Here we compare 10 crystals of four elements. For each, the table gives the density and volume per atom. These were calculated with PW91, using SIESTA.

```
crystal       structure  density (g/cm³)  volume per atom (Å³)
Cs2Pb2Br3Cl3      P-4m2              4.2                41.019
GaInSbP            Pmm2              4.9                28.593
Ba3ZrTi2O9         Cmm2              5.9                13.993
ZrHfMo4N6          C2/m              9.2                11.053
Ba2SrHf3O9       P4/mmm              7.9                14.626
La4Hf3TiO14        R-3m              7.3                14.127
Zr3Hf2TiN4           Cm              8.7                13.978
AlGaInAs3          P3m1              4.7                25.965
AlIn2BN4           P3m1              5.5                12.256
Hf2TiCN2           Imm2             10.8                11.436
```

Crystals with a larger volume per atom mostly have a lower density. This is a tendency, not a strict rule. Compare Ba2SrHf3O9 with AlIn2BN4. The volume per atom of Ba2SrHf3O9 is larger, 14.626 Å³ against 12.256 Å³. But the density of Ba2SrHf3O9 is higher, 7.9 g/cm³ against 5.5 g/cm³. Density is mean atomic mass divided by volume per atom. Ba2SrHf3O9 has the larger volume per atom. But its mean atomic mass is 69 u, compared with 40 u for AlIn2BN4. That heavier mass makes Ba2SrHf3O9 the denser crystal. Ba3ZrTi2O9 and Zr3Hf2TiN4 have nearly the same volume per atom: 13.993 Å³ and 13.978 Å³. Their density differs clearly: 5.9 g/cm³ against 8.7 g/cm³. The largest volume per atom in the table is that of Cs2Pb2Br3Cl3. The smallest is that of ZrHfMo4N6. Consider the 5 crystals that contain hafnium. Their volume per atom averages 13.044 Å³. For all other crystals, the average is 24.365 Å³.